This table gives shear modulus, band gap, elastic constant C12 and elastic constant C11 for 11 crystals that contain magnesium. None of these values are measured. They come from LDA calculations carried out in VASP 6.6.1.

| crystal | shear modulus (GPa) | band gap (eV) | C12 (GPa) | C11 (GPa) |
|---|---|---|---|---|
| MgZnGe2O6 (R3) | 88.43 | 3.183 | 160.54 | 383 |
| MgHf2ZnO6 (R3) | 67.65 | 4.576 | 169.55 | 323 |
| Mg2CdO3 (P-3m1) | 90.12 | 2.208 | 99.92 | 289 |
| Mg2ZnCdO4 (P3m1) | 34.00 | 0.977 | 109.93 | 180 |
| MgZn3Se4 (Pm-3m) | 40.63 | 0.000 | 53.80 | 144 |
| Mg2Pb (antifluorite) | 25.32 | 0.000 | 28.03 | 71 |
| MgSn2Br6 (P-31m) | 11.39 | 1.489 | 29.26 | 48 |
| Li2MgTl (Heusler) | 22.17 | 0.000 | 29.43 | 45 |
| CsKMgSe2 (P-4m2) | 9.66 | 1.530 | 23.07 | 39 |
| Na2MgZn (P6_3/mmc) | 7.56 | 0.000 | 23.93 | 37 |
| Li3Mg (Fm-3m) | 7.10 | 0.000 | 19.89 | 23 |

The band gap and the elastic constant C11 tend to go together in this table: a larger band gap usually comes with a higher elastic constant C11. Compare CsKMgSe2 with MgZn3Se4. Although CsKMgSe2 has the larger band gap (1.530 eV versus 0.000 eV), its elastic constant C11 of 39 GPa is lower than the 144 GPa of MgZn3Se4. If we separate out the 4 crystals that contain oxygen, their mean band gap comes to 2.736 eV, against 0.431 eV for the rest.

With LDA, calculated band gaps tend to be smaller than measured ones, so the values here should be read with that in mind.